### Table of band gap and effective electron mass: crystals that contain zinc

For 16 crystals that contain zinc, the band gap and effective electron mass were calculated with PBEsol using VASP, and the table gives the results.

```
crystal             band gap (eV)  electron mass (mₑ)
ZnTl3Cl5 (I4/mcm)           3.077                0.74
Mg3ZnF8 (Pmmm)              5.300                0.55
BaSrZn2S2O2 (Amm2)          2.222                0.41
Mg7ZnO8 (P2/m)              3.749                0.34
ZnAl2O4 (Cmcm)              3.455                0.33
MgZnGeO4 (Cm)               1.427                0.29
Zn4Si2GeSnO12 (R3)          2.612                0.26
Zn4SiGe2SnN8 (P1)           1.659                0.19
Zn5Cd3S8 (Cm)               1.522                0.15
Zn3CdSe2S2 (Pm)             1.270                0.12
Zn6TeSe3S2 (C2)             1.278                0.11
MgZn5Te6 (R3)               1.286                0.10
MgZn4Te5 (I-4m2)            1.350                0.10
Zn3CdSe4 (P-43m)            0.968                0.08
ZnSnP2 (I-42d)              0.817                0.07
ZnCd2Hg2S5 (Imm2)           0.407                0.06
```

Where the band gap is larger, the effective electron mass is usually larger too. MgZn4Te5 and Zn3CdSe2S2 run against this tendency: MgZn4Te5 has the larger band gap (1.350 eV against 1.270 eV), yet its effective electron mass is smaller, 0.10 mₑ against 0.12 mₑ. The largest effective electron mass in the table belongs to ZnTl3Cl5, at 0.74 mₑ, and the smallest to ZnCd2Hg2S5, at 0.06 mₑ.